**Crystals that contain aluminium: bulk modulus, longitudinal speed of sound and shear modulus**

None of the values in this table are measured. The bulk modulus, longitudinal speed of sound and shear modulus of these 8 crystals that contain aluminium come from EAM calculations carried out in LAMMPS.

```
crystal                bulk modulus (GPa)  longitudinal speed of sound (km/s)  shear modulus (GPa)
AlCu2Ag (Pm)                        117.9                               4.649                31.68
AlCo3 (Cu3Au type)                  200.8                               6.986               165.46
AlCoPt (half-Heusler)               167.2                               4.345                16.98
Al2CoAg (R3m)                       114.4                               5.334                41.77
AlW2Mo (Imm2)                       235.7                               5.355                91.61
AlCu2Pt (I-4m2)                     127.9                               3.999                36.36
Al2Co5Pt (R-3m)                     186.1                               5.293                53.55
AlCoAg2 (R-3m)                      134.0                               4.885                44.59
```

The longitudinal speed of sound runs from 3.999 km/s for AlCu2Pt up to 6.986 km/s for AlCo3. As a rule, the crystals with a higher longitudinal speed of sound also have a higher shear modulus, though the rule is not strict. AlCu2Ag and AlCu2Pt run against this: AlCu2Ag has the higher longitudinal speed of sound (4.649 km/s against 3.999 km/s), yet its shear modulus is lower (31.68 GPa against 36.36 GPa). Averaged over the 3 crystals that contain platinum, the longitudinal speed of sound is 4.546 km/s, compared with 5.442 km/s for the remaining ones.